Fermi velocity and density of states near the Fermi level of crystals that contain tungsten

The table lists the Fermi velocity and density of states near the Fermi level of 12 crystals that contain tungsten. All values were calculated with LDA in FLEUR MaX-R8.1. Before these calculations, the structures had been relaxed with a different method, r2SCAN.

\begin{tabular}{lrr}
\hline
crystal & mean Fermi velocity (×10⁵ m/s) & DOS within 0.2 eV of the Fermi level (states/eV per atom) \\
\hline
Nb2W (I4/mmm) & 5.30 & 1.0 \\
Pd2W (I4/mmm) & 1.88 & 0.7 \\
WSiC2 (P-4m2) & 3.98 & 0.7 \\
TaPtIrW (Pmm2) & 4.19 & 0.7 \\
WMo2 (Fmmm) & 7.13 & 0.6 \\
WMo2 (CdI2 type) & 7.41 & 0.6 \\
CuPtW2 (Pmm2) & 4.04 & 0.5 \\
RhW (P4/mmm) & 7.52 & 0.5 \\
VWN2 (Pmm2) & 3.87 & 0.5 \\
CuPt2W (P4/mmm) & 5.81 & 0.5 \\
IrW (P4/mmm) & 7.88 & 0.4 \\
HfWCN (P3m1) & 3.63 & 0.4 \\
\hline
\end{tabular}

IrW has the highest Fermi velocity in the table, at 7.88 ×10⁵ m/s. Pd2W has the lowest Fermi velocity, at 1.88 ×10⁵ m/s. We see no clear link between the Fermi velocity and the density of states near the Fermi level here.